# Minimum direct gap, ionisation energy and electron affinity of films that contain chlorine

We calculated the minimum direct gap, ionisation energy and electron affinity of 7 films that contain chlorine. The method was HSE06. The calculations ran in Quantum ESPRESSO. The atomic positions and cells had already been relaxed with r2SCAN.

```
crystal        crystal structure                    film  minimum direct gap (eV)  ionisation energy (eV)  electron affinity (eV)
YH2Cl(11-20)              P6/mmm                   7.6 Å                    2.937                    5.86                   2.920
Ca3Cl2F4(111)                  –  9 Å, Cl at the surface                    6.911                    9.56                   2.646
LiCl(110)              rock salt                   5.4 Å                    5.756                    7.23                   1.500
BaClF(100)                P4/nmm                  10.9 Å                    6.008                    6.91                   0.904
CdCl2(001)                  Pnnm                   3.9 Å                    4.677                    8.82                   4.138
CsAgCl2(001)                Cmcm                  11.1 Å                    4.129                    6.44                   2.316
CaCl2(001)                  Pnnm                   4.1 Å                    6.850                    8.94                   2.091
```

- As a rule, a higher ionisation energy goes with a larger minimum direct gap in this table.
- Compare CdCl2(001) with BaClF(100). CdCl2(001) has an ionisation energy of 8.82 eV, BaClF(100) one of 6.91 eV. Still, CdCl2(001) has a smaller minimum direct gap, with 4.677 eV against 6.008 eV.
- CdCl2(001) and CaCl2(001) have nearly the same ionisation energy: 8.82 eV and 8.94 eV. Their minimum direct gaps differ clearly: 4.677 eV and 6.850 eV.